Calculations with PBE+D3(BJ) in VASP give the density and volume per atom of the 7 crystals that contain chromium listed here. Mean atomic masses are given for reference. They follow from the chemical formulas and are not results of the calculations.

```
crystal,structure,mean atomic mass (u),density (g/cm³),volume per atom (Å³)
Cr2AlC,P6_3/mmc,36,5.5,10.8
CrI3,R-3,108,5.5,32.7
CrO2,P-6m2,28,4.5,10.3
CrO2,CdI2 type,28,4.4,10.6
NaCrO2,R-3m,27,4.3,10.2
CrSBr,Pmmn,55,4.2,21.7
CrClO,Pmmn,34,3.5,16.4
```

The volume per atom generally follows the mean atomic mass. A higher mean atomic mass usually comes with a larger volume per atom, though not in every case. The trend does not hold everywhere. Compared with CrClO, Cr2AlC has a higher mean atomic mass (36 u against 34 u), but its volume per atom is smaller (10.8 Å³ against 16.4 Å³). The volume per atom ranges from 10.2 Å³ for NaCrO2 to 32.7 Å³ for CrI3. Taking the 4 crystals that contain oxygen as a group, their mean volume per atom is 11.9 Å³. The remaining crystals average 21.7 Å³.